### Calculated effective electron mass, band gap and net spin moment per atom for crystals that contain cobalt

r2SCAN calculations in VASP 6.6.1 gave the effective electron mass, band gap and net spin moment per atom listed here for 8 crystals that contain cobalt.

```
crystal    structure  electron mass (mₑ)  band gap (eV)  net moment per atom (μB)
MgCo3O4         Amm2               0.285           0.79                      1.12
Cr4CdCoO8      F-43m               1.807           1.72                      1.07
ZnCr4CoO8      F-43m               1.855           1.77                      1.07
MgCr4CoO8      F-43m               2.043           1.77                      1.07
Be3CoO4        I-42m               1.082           1.72                      0.38
Rb2Co3S4        Fmmm               1.096           1.22                      0.33
CdCoC2O6         R-3               2.660           1.55                      0.30
CoRh2O4       spinel               0.549           1.00                      0.00
```

In most pairs of crystals, the one with the larger band gap also had the larger effective electron mass. Against this tendency, ZnCr4CoO8 had a larger band gap than CdCoC2O6 (1.77 eV and 1.55 eV) but a smaller effective electron mass (1.855 mₑ and 2.660 mₑ). The 3 crystals that contain chromium had a mean effective electron mass of 1.902 mₑ, the others one of 1.134 mₑ.